The following table covers 10 crystals of space group Amm2. It shows their calculated band gaps, obtained with PBE in ABINIT 10.8.3. Keep in mind that the mean atomic mass is fixed by the formula. It is not an outcome of the calculations.

```
crystal     mean atomic mass (u)  band gap (eV)
YbZrSi2                    80.11           0.00
Ga4BiP3                    72.60           0.00
ZrWSi4                     64.57           0.00
Ta2NbCN2                   82.47           0.00
WMoO5                      51.40           0.00
Sc3BiSe2O4                 56.58           0.92
SnPbO3                     74.78           0.94
ScBi3Se2O4                 89.38           1.18
Ba2ScTaO6                  59.66           1.64
RbLiTa2O6                  55.03           2.53
```

It helps to look at a subset. Among the crystals, 6 contain oxygen. Their mean band gap is 1.20 eV, against 0.00 eV for the remaining ones. Knowing the band gap of a crystal here tells us little about its mean atomic mass. The two are not clearly related.